Computed outward shift of the neighbours and gap between filled and empty levels of point defects in crystals that contain scandium

The following 12 point defects in crystals that contain scandium were calculated with PBEsol in Quantum ESPRESSO, and the table reports their outward shift of the neighbours and gap between filled and empty levels.

\begin{tabular}{lrrrr}
\hline
crystal & crystal structure & defect & mean outward shift of neighbours (Å) & gap between filled and empty levels (eV) \\
\hline
ScAlInN3 & P3m1 & Al-on-In antisite, cell of 24 atoms & -0.12 & 1.6 \\
Y2Sc2InN5 & R3m & Sc-on-Y antisite (site 2 of 2), cell of 30 atoms & -0.07 & 0.5 \\
Sc2GaInO6 & R3 & Ga-on-Sc antisite (site 1 of 2), cell of 40 atoms & -0.07 & 3.1 \\
YSc2N3 & Pmmm & Sc-on-Y antisite, cell of 24 atoms & -0.06 & 0.0 \\
ScAl2In3N6 & P3m1 & N vacancy (site 2 of 6), cell of 35 atoms & -0.06 & 0.0 \\
Y3Sc2GaN6 & P3m1 & Ga-on-Sc antisite (site 1 of 2), cell of 36 atoms & -0.05 & 0.4 \\
ScTaPb2O6 & Amm2 & O vacancy (next to 1 Pb, 1 Sc and 1 Ta), cell of 29 atoms & -0.03 & 0.9 \\
MgSc4ZnS8 & F-43m & Zn-on-Sc antisite, cell of 28 atoms & -0.03 & 0.0 \\
CsRbNaScF6 & F-43m & Na vacancy, cell of 39 atoms & 0.04 & 0.0 \\
Sc3InN4 & R-3m & Sc vacancy (site 2 of 2), cell of 31 atoms & 0.13 & 0.0 \\
Sc2AlGaO6 & R3 & Sc vacancy (site 1 of 2), cell of 39 atoms & 0.18 & 0.0 \\
Sc2SnPbO6 & R3 & Sc vacancy (site 2 of 2), cell of 29 atoms & 0.24 & 0.0 \\
\hline
\end{tabular}

Taken as a whole, the entries with a larger gap between filled and empty levels show a smaller outward shift of the neighbours in most cases. A case that does not fit is the comparison of the O vacancy in ScTaPb2O6 (gap between filled and empty levels 0.9 eV, outward shift of the neighbours -0.03 Å) with the Sc-on-Y antisite in YSc2N3 (gap between filled and empty levels 0.0 eV, outward shift of the neighbours -0.06 Å), where the larger gap between filled and empty levels is accompanied by a larger outward shift of the neighbours. Averaged over the 4 crystals that contain oxygen, the outward shift of the neighbours is 0.08 Å. The remaining crystals average -0.03 Å.